## Calculated maximum atomic spin moment and maximum gap near the Fermi level for lead-doped crystals

I ran HSE06 calculations in the unnamed code on 8 lead-doped crystals to get their maximum atomic spin moment and maximum gap near the Fermi level. The table gives the results. The crystal structures were relaxed beforehand with r2SCAN, not with the method used here.

```
crystal	crystal structure	defect	max. spin moment of an atom (μB)	max. gap near the Fermi level (eV)
Al2O3	R3m	Pb-doped, cell of 35 atoms	0.19	2.36
AlGaB4N6	Cm	Pb-doped, cell of 72 atoms	0.22	2.20
Mg2InAgTe4	I-42m	Pb-doped, cell of 40 atoms	0.13	0.93
Ga2InP3	I-4m2	Pb-doped, cell of 30 atoms	0.10	1.09
Zn2AlCuS4	I-42m	Pb-doped, cell of 40 atoms	0.15	1.62
La2O3	P-3m1	Pb-doped, cell of 45 atoms	0.17	3.21
Al4Ga3P7	R3m	Pb-doped, cell of 42 atoms	0.11	1.14
Ga2S3	P6_1	Pb-doped, cell of 30 atoms	0.25	1.64
```

In this set the maximum atomic spin moment is smallest for Pb-doped Ga2InP3 (0.10 μB) and largest for Pb-doped Ga2S3 (0.25 μB). On the whole, the maximum atomic spin moment is larger where the maximum gap near the Fermi level is larger. Compare Pb-doped La2O3 with Pb-doped Ga2S3: the first has the larger maximum gap near the Fermi level (3.21 eV against 1.64 eV) and still the smaller maximum atomic spin moment (0.17 μB against 0.25 μB). I note that Pb-doped Zn2AlCuS4 and Pb-doped Ga2S3 share nearly the same maximum gap near the Fermi level (1.62 eV, 1.64 eV) but differ clearly in maximum atomic spin moment (0.15 μB, 0.25 μB).